## Films that contain carbon: density of states near the Fermi level and mean nearest-neighbour distance

Here are 15 films that contain carbon with their density of states near the Fermi level and mean nearest-neighbour distance. The values come from PBEsol calculations run in GPAW.

| crystal | crystal structure | film | DOS within 0.2 eV of the Fermi level (states/eV per atom) | mean nearest-neighbour distance (Å) |
|---|---|---|---|---|
| NbC(10-10) | NiAs type | 10.7 Å | 0.49 | 2.1780 |
| HfWC(11-20) | P3m1 | 4.6 Å | 0.58 | 2.0872 |
| HfC(001) | – | 12 Å, Hf at the surface | 0.15 | 2.2652 |
| TaVC2(10-10) | R-3m | 3.5 Å | 0.59 | 2.0330 |
| Ga3InC3(11-20) | P-6m2 | 6.9 Å | 0.27 | 2.0009 |
| Ta3Nb3Ge2C4(10-10) | – | 8 Å, Ge at the surface | 0.75 | 2.2618 |
| TaSi3C4(11-20) | P3m1 | 7.8 Å | 0.17 | 1.8662 |
| ScHf2C3(10-10) | P-3m1 | 5.7 Å | 0.77 | 2.1145 |
| V3WC2(10-10) | – | 10 Å, W at the surface | 0.59 | 2.0096 |
| TiTaAl2C4(010) | C2/m | 7.7 Å | 0.35 | 2.0969 |
| ZrTaC2(11-20) | R-3m | 4.8 Å | 0.50 | 2.1778 |
| Mo3AsC2(10-10) | – | 8 Å, As at the surface | 0.73 | 2.1900 |
| HfTaC2(110) | P4/mmm | 4.5 Å | 0.28 | 2.1950 |
| LiC6(10-10) | P6/mmm | 7.5 Å | 0.31 | 1.4871 |
| TiWC(11-20) | P3m1 | 7.5 Å | 0.79 | 2.0526 |

Of all the crystals here, LiC6(10-10) has the smallest mean nearest-neighbour distance, 1.4871 Å, and HfC(001) the largest, 2.2652 Å. Density of states near the Fermi level and mean nearest-neighbour distance show no clear connection in this set of crystals. Look at ScHf2C3(10-10) and TiTaAl2C4(010): mean nearest-neighbour distance of 2.1145 Å and 2.0969 Å, nearly equal, density of states near the Fermi level of 0.77 states/eV per atom and 0.35 states/eV per atom, clearly not.